## Single layers: ionisation energy and electron affinity

For 15 single layers, we calculated the ionisation energy and electron affinity with PBEsol as implemented in Quantum ESPRESSO. The calculations used structures that had previously been relaxed with PBE.

```
crystal	ionisation energy (eV)	electron affinity (eV)
CdPbO2	3.96	2.43
NiSnO2	4.20	4.06
PbO	4.57	2.10
SrBi2O4	4.82	2.08
TaIBrO	5.07	4.20
Hf3TeSe5	5.16	4.94
NbIBrO	5.34	4.48
GeP	5.69	4.15
GeO	5.69	2.70
In2TeS	5.74	4.45
HfSeS	5.85	5.06
TiSeS	6.10	5.84
Ti2SeS3	6.36	5.94
TiSnS4	6.50	6.39
GeSn2S6	6.69	5.49
```

Across the table, the ionisation energy spans from 3.96 eV for CdPbO2 up to 6.69 eV for GeSn2S6. In most cases, the crystals with the larger electron affinity also have the higher ionisation energy. TaIBrO and GeO run against this tendency. TaIBrO has the larger electron affinity of the two (4.20 eV against 2.70 eV), yet its ionisation energy is lower (5.07 eV against 5.69 eV). The mean ionisation energy is 6.21 eV among the 6 crystals that contain sulfur and 4.94 eV among the others.